# Calculated values of maximum lasting d-shell moment and quasiparticle mass enhancement: crystals with the Heusler structure

The table lists the maximum lasting d-shell moment and quasiparticle mass enhancement of 14 crystals with the Heusler structure, calculated with PBEsol+DMFT in w2dynamics. The geometries come from an earlier relaxation with r2SCAN. The DMFT results are for the paramagnetic state at 600 K.

| crystal | max. lasting moment of a d shell (μB) | mass enhancement |
|---|---|---|
| TaNbW2 | 0.00 | 1.02 |
| InCuPd2 | 0.00 | 1.01 |
| AgPd2Sn | 0.01 | 1.02 |
| TaW2Mo | 0.04 | 1.02 |
| Al2NiPt | 0.06 | 1.13 |
| HfAlNi2 | 0.09 | 1.23 |
| TiTaRu2 | 0.11 | 1.15 |
| LiCo2Ge | 0.14 | 1.47 |
| Al2CoNi | 0.34 | 1.52 |
| VGaNi2 | 0.43 | 1.45 |
| TiCo2Ge | 0.49 | 1.88 |
| NbCo2Pt | 0.72 | 2.17 |
| NbCo2Ir | 1.01 | 2.70 |
| VMn2Ga | 1.68 | 3.26 |

Where the maximum lasting d-shell moment is larger, the quasiparticle mass enhancement is usually larger too, although the relation is not strict. The tendency does not hold for TiTaRu2 and HfAlNi2. Although TiTaRu2 has a larger maximum lasting d-shell moment (0.11 μB, against 0.09 μB for HfAlNi2), its quasiparticle mass enhancement of 1.15 is smaller than the 1.23 of HfAlNi2. VMn2Ga has the largest quasiparticle mass enhancement in the table, at 3.26, while InCuPd2 has the smallest, at 1.01.